## The elastic constant C11, mean nearest-neighbour distance and formation energy of crystals that contain copper from calculation

We calculated the elastic constant C11, mean nearest-neighbour distance and formation energy of 14 crystals that contain copper with SevenNet-0, using SevenNet, and collected the results in the table below.

```json
[
  {"crystal": "MgCuBi (half-Heusler)", "C11 (GPa)": 77.1, "mean nearest-neighbour distance (Å)": 2.7961, "formation energy (eV/atom)": -0.12},
  {"crystal": "Be4CdCu (F-43m)", "C11 (GPa)": 187.1, "mean nearest-neighbour distance (Å)": 2.3464, "formation energy (eV/atom)": 0.02},
  {"crystal": "AlNiCu2 (F-43m)", "C11 (GPa)": 144.2, "mean nearest-neighbour distance (Å)": 2.4971, "formation energy (eV/atom)": -0.29},
  {"crystal": "Al5Ni4Cu (P4/m)", "C11 (GPa)": 166.8, "mean nearest-neighbour distance (Å)": 2.4963, "formation energy (eV/atom)": -0.59},
  {"crystal": "Ti3Cu2 (I4/mmm)", "C11 (GPa)": 141.7, "mean nearest-neighbour distance (Å)": 2.6627, "formation energy (eV/atom)": -0.13},
  {"crystal": "Al2Cu2Au3Pd2 (P3m1)", "C11 (GPa)": 172.0, "mean nearest-neighbour distance (Å)": 2.5900, "formation energy (eV/atom)": -0.36},
  {"crystal": "Mg5Cu2O7 (I4/mmm)", "C11 (GPa)": 253.6, "mean nearest-neighbour distance (Å)": 2.1039, "formation energy (eV/atom)": -2.06},
  {"crystal": "NiCu2Ag (F-43m)", "C11 (GPa)": 119.9, "mean nearest-neighbour distance (Å)": 2.5735, "formation energy (eV/atom)": 0.20},
  {"crystal": "Ba2CuS3 (P-6)", "C11 (GPa)": 29.9, "mean nearest-neighbour distance (Å)": 2.4798, "formation energy (eV/atom)": -1.23},
  {"crystal": "CuAsC2O6 (R-3)", "C11 (GPa)": 142.2, "mean nearest-neighbour distance (Å)": 1.4822, "formation energy (eV/atom)": -1.02},
  {"crystal": "TaCuW2 (P4mm)", "C11 (GPa)": 258.4, "mean nearest-neighbour distance (Å)": 2.6813, "formation energy (eV/atom)": 0.05},
  {"crystal": "LaCdCuPd (F-43m)", "C11 (GPa)": 95.5, "mean nearest-neighbour distance (Å)": 3.0209, "formation energy (eV/atom)": -0.44},
  {"crystal": "Cu2O (Pn-3m)", "C11 (GPa)": 107.9, "mean nearest-neighbour distance (Å)": 1.8540, "formation energy (eV/atom)": -0.43},
  {"crystal": "AlNiCuAg (F-43m)", "C11 (GPa)": 133.0, "mean nearest-neighbour distance (Å)": 2.6030, "formation energy (eV/atom)": -0.16}
]
```

The elastic constant C11 and the mean nearest-neighbour distance did not follow each other in any evident way. The calculations placed TaCuW2 at the top of the range in elastic constant C11, with 258.4 GPa, and Ba2CuS3 at the bottom, with 29.9 GPa. Despite a similar elastic constant C11, 144.2 GPa for AlNiCu2 and 142.2 GPa for CuAsC2O6, their mean nearest-neighbour distance differed markedly, at 2.4971 Å and 1.4822 Å.